## Birefringence and refractive index of crystals of space group R-3c that contain oxygen

The table below lists the birefringence and refractive index of 8 crystals of space group R-3c that contain oxygen, calculated with PBEsol in VASP 6.6.1. Note on the columns: the mean atomic mass is obtained from the formula, not from the calculations.

| crystal | birefringence, extraordinary less ordinary index | mean atomic mass (u) | long-wavelength refractive index |
|---|---|---|---|
| LiNbO3 | 0.14 | 29.6 | 2.564 |
| TaAgO3 | 0.01 | 67.4 | 2.644 |
| LaGaO3 | -0.06 | 51.3 | 2.248 |
| MgGeO3 | -0.06 | 29.0 | 1.972 |
| InBO3 | -0.13 | 34.7 | 1.922 |
| LaLuO3 | -0.13 | 72.4 | 2.189 |
| LiAsO3 | -0.14 | 26.0 | 1.971 |
| BaCO3 | -0.16 | 39.5 | 1.652 |

Crystals with a higher refractive index tend to have a higher birefringence as well. The trend does not hold for every pair. TaAgO3 has the higher refractive index (2.644 against 2.564), yet its birefringence is lower than that of LiNbO3 (0.01 against 0.14). Reading down the refractive index column, the highest value is that of TaAgO3, 2.644, and the lowest value is that of BaCO3, 1.652.